The values below are calculated, not measured. They give the maximum zone-centre phonon frequency without LO shift and longitudinal speed of sound of 15 crystals that contain aluminium, from PET-OMat-S runs in UPET. Not every crystal here may be possible to make. Calculations of this kind cannot tell, and some are known only on paper.

| crystal | max. phonon at Γ, no LO shift (cm⁻¹) | longitudinal speed of sound (km/s) |
|---|---|---|
| Y2Sc4AlN7 (R3m) | 632.3 | 8.5 |
| NbAl5 (P6_322) | 346.3 | 7.4 |
| HfTi3AlN3 (P-3m1) | 561.0 | 7.3 |
| TiTaAl9Mo (Fmm2) | 391.2 | 7.0 |
| AlFe2Co4Ge (P4/nmm) | 352.4 | 6.1 |
| Al6Ni3PtRu2 (P4/mmm) | 397.4 | 6.0 |
| Al3Ga2As3N2 (Cm) | 652.4 | 5.9 |
| Al2InAs2N (Imm2) | 442.3 | 5.4 |
| TiAlCoW (Pmmm) | 388.5 | 5.2 |
| Be2AlGaIr4 (R-3m) | 375.4 | 5.1 |
| Al2Cu2Pt (C2/m) | 308.9 | 4.8 |
| SrAlSn (P-6m2) | 323.3 | 4.2 |
| AlGa5Sb6 (Cm) | 303.8 | 4.0 |
| Al2In3Sb4As (R3m) | 303.5 | 3.8 |
| Y4AlGaSb6 (Pm) | 301.5 | 2.7 |

The table shows a trend. When the maximum zone-centre phonon frequency without LO shift is higher, the longitudinal speed of sound is mostly higher too. Among the departures from this tendency is Al2InAs2N. Its maximum zone-centre phonon frequency without LO shift of 442.3 cm⁻¹ exceeds the 346.3 cm⁻¹ of NbAl5, whereas its longitudinal speed of sound (5.4 km/s) is lower than the 7.4 km/s found for NbAl5. Split the table in two. The 3 crystals that contain antimony have a mean longitudinal speed of sound of 3.5 km/s. The remaining ones average 6.1 km/s.